Table of distance to the site's neighbours, change in volume per atom and density of states near the Fermi level: point defects in crystals that contain tantalum

We ran PBEsol calculations in VASP 6.6.1 for 11 point defects in crystals that contain tantalum, and the table shows the resulting distance to the site's neighbours, change in volume per atom and density of states near the Fermi level.

| crystal | crystal structure | defect | mean distance to neighbours (Å) | change in volume (%) | DOS within 0.4 eV of the Fermi level (states/eV per atom) |
|---|---|---|---|---|---|
| Ta2NbN3 | P-6 | 16.7% Ti | 2.144 | -0.60 | 0.1 |
| Ta3Nb2C5 | C2/m | 11.1% W | 2.206 | -0.45 | 0.3 |
| TaMoN2 | P3m1 | W-doped, cell of 32 atoms | 2.190 | 0.09 | 0.3 |
| TiTa2NbC4 | Cmmm | 6.25% B | 2.228 | 0.55 | 0.3 |
| TaNbC2 | R-3m | Zr-doped, cell of 28 atoms | 2.271 | 0.98 | 0.3 |
| TaSi2 | P6_422 | Hf-doped, cell of 27 atoms | 2.720 | 0.98 | 0.3 |
| TaNbN2 | P-6m2 | 6.25% F | 2.291 | 0.98 | 0.2 |
| TaSi3C4 | P3m1 | Mo-doped, cell of 32 atoms | 2.015 | 1.18 | 0.3 |
| Ti3Ta5C4 | P3m1 | 11.1% Zr | 2.248 | 1.28 | 0.6 |
| Ta2WMo | C2/m | 12.5% Bi | 2.875 | 1.56 | 0.7 |
| TaNbSi2 | Pmm2 | 25% As | 2.883 | 3.01 | 0.5 |

On the whole, density of states near the Fermi level and change in volume per atom rise together here: a higher density of states near the Fermi level usually comes with a larger change in volume per atom. One exception is Ta3Nb2C5 with 11.1% W. Its density of states near the Fermi level is higher than that of TaNbN2 with 6.25% F (0.3 states/eV per atom against 0.2 states/eV per atom), yet its change in volume per atom is smaller (-0.45 % against 0.98 %). The 3 crystals that contain silicon have a mean change in volume per atom of 1.72 %. The others average 0.55 %.